## Point defects in crystals that contain cadmium: gap between filled and empty levels and outward shift of the neighbours

The following values are calculated, not measured: gap between filled and empty levels and outward shift of the neighbours for 7 point defects in crystals that contain cadmium, obtained with r2SCAN+D3(BJ) in the unnamed plane-wave code.

| crystal | crystal structure | defect | gap between filled and empty levels (eV) | mean outward shift of neighbours (Å) |
|---|---|---|---|---|
| ZnCdSn2As4 | I-4 | Zn vacancy, cell of 39 atoms | 0.00 | -0.25 |
| CdSnAs2 | P-4m2 | Sn vacancy, cell of 31 atoms | 0.00 | -0.44 |
| CdCl2 | R-3m | Cd vacancy, cell of 47 atoms | 0.00 | 0.00 |
| Zn3CdHg3Te7 | R3m | Hg-on-Zn antisite (site 3 of 3), cell of 42 atoms | 0.35 | 0.15 |
| Zn3CdO4 | P3m1 | O vacancy (site 3 of 8), cell of 47 atoms | 0.53 | -0.20 |
| Zn7CdS8 | P3m1 | S vacancy (site 8 of 8), cell of 47 atoms | 1.67 | -0.26 |
| MgZnCd2S4 | P3m1 | S vacancy (next to 3 Cd and 1 Zn), cell of 31 atoms | 1.87 | -0.26 |

The outward shift of the neighbours and the gap between filled and empty levels vary largely independently of each other in these data. The Sn vacancy in CdSnAs2 shows the smallest outward shift of the neighbours (-0.44 Å), and the Hg-on-Zn antisite in Zn3CdHg3Te7 the largest (0.15 Å).